### Computed mean nearest-neighbour distance, band gap and in-plane Young's modulus of selected sheets that contain lead

Listed below are 8 sheets that contain lead together with their mean nearest-neighbour distance, band gap and in-plane Young's modulus. All values were obtained from PBEsol calculations performed in GPAW 26.7.0.

| crystal | mean nearest-neighbour distance (Å) | band gap (eV) | in-plane Young's modulus (N/m) |
|---|---|---|---|
| PbSb2Te4 | 3.056 | 0.7 | 77 |
| SiPbAs2 | 2.452 | 0.2 | 65 |
| SnPbAs2 | 2.648 | 0.6 | 53 |
| PbSnS2 | 2.594 | 1.3 | 52 |
| PbF2 | 2.466 | 3.3 | 30 |
| PbPTe3 | 2.578 | 1.0 | 16 |
| PbPSe3 | 2.378 | 1.4 | 16 |
| PbPS3 | 2.228 | 2.1 | 15 |

As a tendency, the in-plane Young's modulus is lower for crystals whose band gap is larger. The tendency does not hold for PbF2 and PbPTe3. Although the band gap of PbF2 is larger (3.3 eV compared with 1.0 eV), its in-plane Young's modulus, 30 N/m, is higher than that of PbPTe3, 16 N/m. The band gap ranges from 0.2 eV for SiPbAs2 to 3.3 eV for PbF2.